We consider here 11 crystals of three elements, whose minimum direct gaps were computed with RPBE in SIESTA and are listed in the table that follows. The crystal structures had previously been relaxed with PBE. The column giving the mean atomic mass is derived from the formula, not from the calculations.

```
crystal          minimum direct gap (eV)  mean atomic mass (u)
TlBiTe2 (R-3m)                     0.547                 167.1
AlCuSe2 (I-42d)                    1.190                  62.1
GeSnN2 (Ima2)                      1.553                  54.8
Y3InN4 (R-3m)                      1.543                  54.7
BaPdF4 (I4/mcm)                    1.262                  53.3
W3MoO12 (P4)                       0.348                  52.5
AlGa4P5 (I-4m2)                    1.721                  46.1
Al7As4P3 (C2)                      1.813                  41.5
YAlO3 (R-3c)                       5.136                  32.8
NbVO5 (Cm)                         2.016                  32.0
ScAlN2 (R-3m)                      1.586                  25.0
```

The minimum direct gap and the mean atomic mass broadly move in opposite directions: where the one is larger, the other is usually lower. Compare GeSnN2 with W3MoO12. With 1.553 eV against 0.348 eV, GeSnN2 has a larger minimum direct gap, yet its mean atomic mass of 54.8 u is higher than the 52.5 u of W3MoO12. A mean minimum direct gap of 2.500 eV is found for the 3 crystals that contain oxygen, and one of 1.402 eV for the remaining crystals.